The table below lists the density of states near the Fermi level and maximum atomic spin moment of 6 point defects in crystals that contain nitrogen, all calculated with r2SCAN in the unnamed plane-wave code. One detail to keep in mind is that the crystal structures were relaxed with PBE before these calculations were made.

```
crystal   crystal structure                                              defect  DOS within 0.4 eV of the Fermi level (states/eV per atom)  max. spin moment of an atom (μB)
ZrHfCrN3               P3m1                    N interstitial, cell of 37 atoms                                                       0.23                              2.29
CrMo3N4               P-3m1                    O interstitial, cell of 33 atoms                                                       0.39                              2.25
CrMoCN                 P3m1                          Bi-doped, cell of 36 atoms                                                       0.50                              1.99
Ta4Co2N               Fd-3m                        Co vacancy, cell of 27 atoms                                                       0.66                              1.59
VMoN2              P6_3/mmc                         V vacancy, cell of 31 atoms                                                       0.34                              0.64
NbVN2                  Pmm2  N vacancy (next to 2 Nb and 4 V), cell of 31 atoms                                                       0.23                              0.34
```

Comparing maximum atomic spin moment and density of states near the Fermi level in this table, no clear relation between the two appears.